Results for crystals that contain selenium: shear modulus, Poisson's ratio and longitudinal speed of sound

We calculate shear modulus, Poisson's ratio and longitudinal speed of sound for 11 crystals that contain selenium with PET-OMAD-S, running UPET 0.3.1, and list the results below.

| crystal | structure | shear modulus (GPa) | Poisson's ratio | longitudinal speed of sound (km/s) |
|---|---|---|---|---|
| AlGaAg2Se4 | I-4 | 14.09 | 0.39 | 3.77 |
| Cd3TeSeS | P3m1 | 14.29 | 0.37 | 3.51 |
| ZnCd3TeSe3 | R3m | 17.14 | 0.35 | 3.59 |
| LiBi6Se8 | R-3 | 12.95 | 0.34 | 2.63 |
| Zn5CdTe3Se3 | Cm | 22.95 | 0.31 | 3.86 |
| Zr4TeSeN4 | C2/m | 70.87 | 0.29 | 6.01 |
| MgBe3Se4 | P-43m | 34.84 | 0.28 | 5.32 |
| NaInSe2 | R-3m | 22.99 | 0.26 | 3.72 |
| Ti5SeS3 | Cm | 55.67 | 0.26 | 6.01 |
| MgBeSe4 | P2_1/c | 41.52 | 0.24 | 4.89 |
| HfSe | WC type | 91.12 | 0.23 | 4.77 |

Among these crystals, HfSe shows the highest shear modulus (91.12 GPa), while LiBi6Se8 shows the lowest (12.95 GPa). The Poisson's ratio and the shear modulus tend to move in opposite directions: a higher Poisson's ratio usually comes with a lower shear modulus. Not every pair follows the pattern. For Zr4TeSeN4 and NaInSe2, the Poisson's ratios are 0.29 and 0.26, so Zr4TeSeN4 has the higher Poisson's ratio, yet the shear moduli are 70.87 GPa and 22.99 GPa, and the shear modulus of Zr4TeSeN4 is the higher one. The comparison of Cd3TeSeS with LiBi6Se8 yields a further exception. Here Cd3TeSeS shows the higher Poisson's ratio, 0.37 against 0.34 for LiBi6Se8, and still its shear modulus is higher, namely 14.29 GPa rather than 12.95 GPa. Averaged over the 3 crystals that contain cadmium, the shear modulus is 18.13 GPa, against 43.01 GPa for the rest.